# Table of maximum zone-centre phonon frequency without LO shift, mean nearest-neighbour distance and density: crystals of space group P6/mmm

We calculated the maximum zone-centre phonon frequency without LO shift, mean nearest-neighbour distance and density of 10 crystals of space group P6/mmm with PBEsol in the unnamed plane-wave code and give the results in the table. The mean atomic mass is not a calculated result. It follows directly from the formula.

| crystal | max. phonon at Γ, no LO shift (cm⁻¹) | mean atomic mass (u) | mean nearest-neighbour distance (Å) | density (g/cm³) |
|---|---|---|---|---|
| Li3N | 680 | 8.71 | 2.002 | 1.33 |
| NiC6 | 1491 | 18.68 | 1.548 | 3.81 |
| ScB2 | 768 | 22.19 | 2.039 | 3.75 |
| VB2 | 945 | 24.19 | 1.907 | 5.24 |
| PdC6 | 1517 | 25.50 | 1.574 | 4.49 |
| NbB2 | 815 | 38.18 | 2.001 | 6.97 |
| LaTiAl4 | 374 | 49.12 | 2.746 | 4.15 |
| TaB2 | 818 | 67.52 | 1.995 | 12.42 |
| Nb4Cu3 | 294 | 80.32 | 2.546 | 8.97 |
| KBi4IO6 | 660 | 91.49 | 2.352 | 5.99 |

- The maximum zone-centre phonon frequency without LO shift is highest for PdC6 (1517 cm⁻¹) and lowest for Nb4Cu3 (294 cm⁻¹).
- In most cases a crystal whose maximum zone-centre phonon frequency without LO shift is higher than another's has a mean nearest-neighbour distance that is smaller.
- One case against the tendency: ScB2 has a maximum zone-centre phonon frequency without LO shift of 768 cm⁻¹ and Li3N one of 680 cm⁻¹, but the mean nearest-neighbour distance of ScB2 (2.039 Å) is larger than that of Li3N (2.002 Å).
- Down the group, the maximum zone-centre phonon frequency without LO shift goes up at some steps and down at others: VB2 945 cm⁻¹, NbB2 815 cm⁻¹, TaB2 818 cm⁻¹.